Computed band gaps of crystals that contain caesium

For 11 crystals that contain caesium, the table reports the band gaps. These are calculated values: GPAW was used with GLLB-SC throughout. The geometries were not relaxed with the method used for the values here, but with PBEsol. The mean atomic mass in the table is not a result of the calculations. It follows directly from the chemical formula.

| crystal | mean atomic mass (u) | band gap (eV) |
|---|---|---|
| CsNbF6 (R-3) | 42.5 | 9.1 |
| Cs2S (P6_3/mmc) | 99.3 | 5.1 |
| Cs2AgBiBr6 (Fm-3m) | 106.2 | 2.3 |
| Cs2TeI6 (Fm-3m) | 128.3 | 2.1 |
| Cs2YAgCl6 (Fm-3m) | 67.5 | 6.5 |
| CsPbI3 (cubic perovskite) | 144.2 | 2.2 |
| Cs2HgCl4 (P2_1) | 86.9 | 5.3 |
| CsCl (CsCl type) | 84.2 | 9.4 |
| CsReO4 (I4_1/amd) | 63.9 | 6.7 |
| CsCaF3 (cubic perovskite) | 46.0 | 12.8 |
| CsKHfF6 (P3m1) | 51.6 | 12.1 |

The band gap ranges from 2.1 eV for Cs2TeI6 to 12.8 eV for CsCaF3. As a general tendency, the band gap is smaller where the mean atomic mass is higher. Not every pair follows the trend. CsCl, whose mean atomic mass is higher than that of CsReO4 (84.2 u versus 63.9 u), has a band gap of 9.4 eV, which is larger than the 6.7 eV found for CsReO4. For the 3 crystals in the table that contain fluorine, the band gap averages 11.3 eV, while the remaining crystals average 5.0 eV.